Lattice parameter a, density of states near the Fermi level and minimum optical phonon frequency across crystals with the half-Heusler structure

This table holds calculated values of lattice parameter a, density of states near the Fermi level and minimum optical phonon frequency for 17 crystals with the half-Heusler structure. The calculations used PBE and were run in GPAW.

```
crystal   a (Å)  DOS within 0.2 eV of the Fermi level (states/eV per atom)  min. optical phonon at Γ (cm⁻¹)
TaNiSi   5.6707                                                       0.75                           230.86
MnHgSi   6.2617                                                       0.50                           140.42
AlNiCu   5.5842                                                       0.51                           200.48
ZnAlAu   6.0832                                                       0.35                           150.19
VNiSi    5.4888                                                       1.32                           270.69
TiFeP    5.4976                                                       1.25                           228.21
AlGaAu   6.1159                                                       0.30                           153.20
LiMgCd   6.5010                                                       0.51                           126.91
YAlAu    6.6066                                                       1.44                           133.71
PdMoSi   5.9255                                                       0.72                           192.43
LuAlAu   6.5210                                                       1.16                           124.76
LiMgHg   6.4130                                                       0.48                           119.54
YHF      5.4085                                                       0.42                           283.34
YRuBi    6.6581                                                       1.31                           107.17
PdPtSi   5.7409                                                       0.49                           169.20
LiMgBi   6.5631                                                       0.26                           115.43
NbNiSi   5.6684                                                       0.96                           252.00
```

No crystal in the table exceeds the density of states near the Fermi level of YAlAu, and none falls below that of LiMgBi. We find no clear link between the density of states near the Fermi level and the minimum optical phonon frequency for this set of crystals. With densities of states near the Fermi level of 1.32 states/eV per atom and 1.31 states/eV per atom, VNiSi and YRuBi are close in density of states near the Fermi level. Their minimum optical phonon frequencies differ clearly, at 270.69 cm⁻¹ and 107.17 cm⁻¹.